### Computed mean nearest-neighbour distance, density of states near the Fermi level, work function and surface energy for films that contain antimony

I've put the mean nearest-neighbour distance, density of states near the Fermi level, work function and surface energy of 7 films that contain antimony into the table below. The figures come from PBE calculations run in VASP 6.6.1.

| crystal | crystal structure | film | mean nearest-neighbour distance (Å) | DOS within 0.2 eV of the Fermi level (states/eV per atom) | work function (eV) | surface energy (J/m²) |
|---|---|---|---|---|---|---|
| FeSb2(010) | Pnnm | 13.0 Å | 2.5636 | 0.8 | 4.674 | 0.922 |
| NiSbS(001) | P2_13 | 6.0 Å | 2.3538 | 0.7 | 4.546 | 0.465 |
| TaCoSb(110) | half-Heusler | 4.2 Å | 2.4247 | 0.7 | 4.377 | 1.287 |
| MgPtSb(110) | half-Heusler | 11.2 Å | 2.6805 | 0.4 | 4.292 | 0.838 |
| AlSb(100) | I-4m2 | 13.7 Å | 2.8029 | 0.4 | 4.103 | 0.440 |
| MgAgSb(100) | P4/nmm | 11.1 Å | 2.8491 | 0.2 | 4.013 | 0.452 |
| Ba2Sb(100) | I4/mmm | 10.6 Å | 3.5230 | 0.6 | 2.142 | 0.320 |

The density of states near the Fermi level ranges from 0.2 states/eV per atom for MgAgSb(100) up to 0.8 states/eV per atom for FeSb2(010). Broadly, the larger the work function, the higher the density of states near the Fermi level, though the rule is not strict. There are exceptions, such as MgPtSb(110) compared with Ba2Sb(100). The work function is larger for MgPtSb(110), at 4.292 eV rather than 2.142 eV, and yet the density of states near the Fermi level is lower, at 0.4 states/eV per atom rather than 0.6 states/eV per atom. The work function hardly differs between TaCoSb(110) (4.377 eV) and MgPtSb(110) (4.292 eV), whereas the density of states near the Fermi level does: 0.7 states/eV per atom for TaCoSb(110), 0.4 states/eV per atom for MgPtSb(110).